# Results for crystals that contain cadmium: band gaps

For 11 crystals that contain cadmium, the band gaps were computed at the GLLB-SC level in GPAW 26.7.0 and are listed here. Structure relaxation had been done in advance, with PBEsol. Unlike the other columns, the mean atomic mass followed directly from the formula.

| crystal | structure | band gap (eV) | mean atomic mass (u) |
|---|---|---|---|
| CdHgSnSe4 | I-4 | 1.052 | 107 |
| ZnCd3Se2S2 | Cm | 2.042 | 78 |
| Cd4SeS3 | P-43m | 2.080 | 78 |
| Mg3CdO4 | Cm | 3.451 | 31 |
| CdP2 | I4_122 | 1.258 | 58 |
| V2CdO6 | C2/m | 3.476 | 34 |
| ZnCdSnO4 | Imma | 2.125 | 51 |
| In2CdSe4 | P-42m | 1.936 | 94 |
| Mg3Zn6Cd3Se8S4 | Cm | 2.381 | 65 |
| In2CdSe4 | I-42m | 1.658 | 94 |
| Zn2CdHgTe2Se2 | Pmm2 | 0.687 | 107 |

The largest band gap in the table was found for V2CdO6, at 3.476 eV. The smallest band gap was that of Zn2CdHgTe2Se2, at 0.687 eV. The mean atomic mass and the band gap mostly moved in opposite directions: where the mean atomic mass was higher, the band gap was usually smaller. ZnCd3Se2S2 and CdP2 went against the tendency. The mean atomic mass was higher for ZnCd3Se2S2 (78 u) than for CdP2 (58 u), while the band gap of ZnCd3Se2S2 (2.042 eV) was larger than that of CdP2 (1.258 eV). Taking only the 3 crystals that contain oxygen gave a mean band gap of 3.017 eV. The other crystals averaged 1.637 eV.